The density, formation energy and mean nearest-neighbour distance given below for 14 crystals of three elements come from calculations with PBEsol in VASP.

```
crystal   structure  density (g/cm³)  formation energy (eV/atom)  mean nearest-neighbour distance (Å)
NiRuSn8       I-4c2              8.2                      −0.150                               2.7062
Na3In3P2       Pmmm              3.3                       0.080                               2.8054
Zn3Sn2O5        R3m              6.2                      −1.258                               2.0594
ZrHf3Si4       Pmm2              9.0                      −0.563                               2.7211
SiGeO4         P321              2.7                      −2.268                               1.6655
K2CrF6        Fm-3m              3.0                      −2.739                               2.0640
Al5CuRu4      P-6m2              7.3                      −0.387                               2.5403
BeOs2Si     Heusler             14.8                      −0.326                               2.4801
CrPtTe4       P-3m1              8.5                      −0.293                               2.6844
ScCdSn        P-62m              6.8                      −0.356                               2.8655
NiPtGe           Pm             13.3                      −0.367                               2.3782
ZnSnAs2        Amm2              5.5                      −0.105                               2.4957
TaNb5N6        Pmm2              9.5                      −1.376                               2.2115
K2CaF4       I4/mmm              2.5                      −3.226                               2.2886
```

Across the table, the formation energy ranges from −3.226 eV/atom for K2CaF4 to 0.080 eV/atom for Na3In3P2. As a rule, though not in every case, the crystals with a higher formation energy are also those with a larger mean nearest-neighbour distance. A counterexample is BeOs2Si, whose formation energy (−0.326 eV/atom) is higher than that of ZrHf3Si4 (−0.563 eV/atom) but whose mean nearest-neighbour distance (2.4801 Å) is smaller than the value for ZrHf3Si4 (2.7211 Å). ZnSnAs2 likewise breaks the pattern when set beside ScCdSn. With −0.105 eV/atom, its formation energy is higher than the −0.356 eV/atom of ScCdSn, but its mean nearest-neighbour distance (2.4957 Å) is smaller than that of ScCdSn (2.8655 Å).